This table gives band gap and formation energy for 12 crystals of space group Cm. The values are not measured. They were calculated with PBEsol, using ABINIT. The mean atomic mass follows from the chemical formula alone, so it is not a calculated result.

| crystal | mean atomic mass (u) | band gap (eV) | formation energy (eV/atom) |
|---|---|---|---|
| Al6PN5 | 21.9 | 0.54 | −1.18 |
| NaLiMgGeO4 | 23.9 | 3.08 | −2.09 |
| Sc2TiSiO7 | 25.3 | 4.16 | −3.31 |
| GaAl3N4 | 25.8 | 3.43 | −1.29 |
| Al2GaP2N | 33.3 | 0.38 | −0.62 |
| Cd2MoSiO7 | 41.9 | 2.28 | −1.92 |
| Ga6PN5 | 43.3 | 0.00 | −0.44 |
| In6PN5 | 65.8 | 0.00 | 0.03 |
| GaInAsN | 68.4 | 0.00 | −0.03 |
| Ga4SbAs2P | 72.7 | 0.00 | −0.25 |
| Ga3SbAsP | 72.8 | 0.33 | −0.25 |
| Cd4Te2SeS | 102.0 | 0.40 | −0.47 |

The highest formation energy in the table belongs to In6PN5 (0.03 eV/atom), and the lowest to Sc2TiSiO7 (−3.31 eV/atom). The table shows a tendency for the formation energy to decrease as the band gap increases. Some crystals do not fit this tendency. Ga3SbAsP and Ga6PN5 do not follow this tendency. Ga3SbAsP has the larger band gap (0.33 eV against 0.00 eV), but its formation energy is higher (−0.25 eV/atom against −0.44 eV/atom).

This type of calculation does not establish that all of these crystals can be made, and some of them have never existed outside calculations.